Each row of the table belongs to one of 17 point defects in crystals that contain nitrogen and gives outward shift of the neighbours and maximum shift of a host atom, calculated with GFN1-xTB in tblite.

| crystal | crystal structure | defect | mean outward shift of neighbours (Å) | max. shift of a host atom (Å) |
|---|---|---|---|---|
| Ti4C3N | Pm-3m | N vacancy, cell of 31 atoms | 0.012 | 0.01 |
| Ti3CN2 | P-3m1 | N-on-C antisite, cell of 24 atoms | −0.002 | 0.02 |
| HfTi5C3N3 | Pm | N-on-C antisite (site 2 of 3), cell of 24 atoms | −0.006 | 0.06 |
| B2PN | R3m | B-on-N antisite, cell of 28 atoms | 0.017 | 0.07 |
| TiN | rock salt | Ti vacancy, cell of 31 atoms | 0.079 | 0.08 |
| Ti4CN3 | P4/mmm | Ti vacancy (next to 4 C and 2 N), cell of 31 atoms | 0.044 | 0.09 |
| Ti5CN4 | C2/m | Ti vacancy (next to 2 C and 4 N), cell of 29 atoms | 0.089 | 0.11 |
| HfTi5N6 | P-3m1 | Ti vacancy (site 3 of 3), cell of 47 atoms | 0.107 | 0.12 |
| Si9Ge3N16 | P1 | Ge-on-Si antisite (site 9 of 9), cell of 28 atoms | 0.110 | 0.13 |
| Ti2CN | C2/m | Ti vacancy (next to 3 C and 3 N), cell of 31 atoms | 0.100 | 0.13 |
| InN | I4/mmm | N vacancy, −2.4% biaxial strain in the (001) plane, cell of 31 atoms | 0.033 | 0.14 |
| HfTi4N4 | I4/m | Ti vacancy, cell of 35 atoms | 0.100 | 0.15 |
| HfTi4N5 | C2/m | Ti vacancy (site 2 of 2), cell of 29 atoms | 0.117 | 0.16 |
| B4AsN3 | Pmm2 | N vacancy (site 1 of 2), cell of 31 atoms | 0.070 | 0.27 |
| B3PN2 | P3m1 | B vacancy (next to 3 N), cell of 23 atoms | 0.126 | 0.29 |
| ZrTi7N4 | Amm2 | Ti vacancy (site 2 of 4), cell of 23 atoms | 0.049 | 0.42 |
| B8PN7 | Cm | P-on-B antisite (site 4 of 8), cell of 48 atoms | 0.281 | 0.48 |

Looking at the maximum shift of a host atom alone, the range runs from 0.01 Å for the N vacancy in Ti4C3N to 0.48 Å for the P-on-B antisite in B8PN7. A tendency is clear: where the outward shift of the neighbours is larger, the maximum shift of a host atom is mostly larger too. The Ge-on-Si antisite in Si9Ge3N16 runs against this: its outward shift of the neighbours is larger than that of the Ti vacancy in ZrTi7N4 (0.110 Å against 0.049 Å), yet its maximum shift of a host atom, 0.13 Å, is smaller than the 0.42 Å of the Ti vacancy in ZrTi7N4. For the 4 crystals that contain boron, the mean maximum shift of a host atom comes to 0.28 Å. The other crystals give a mean of 0.12 Å.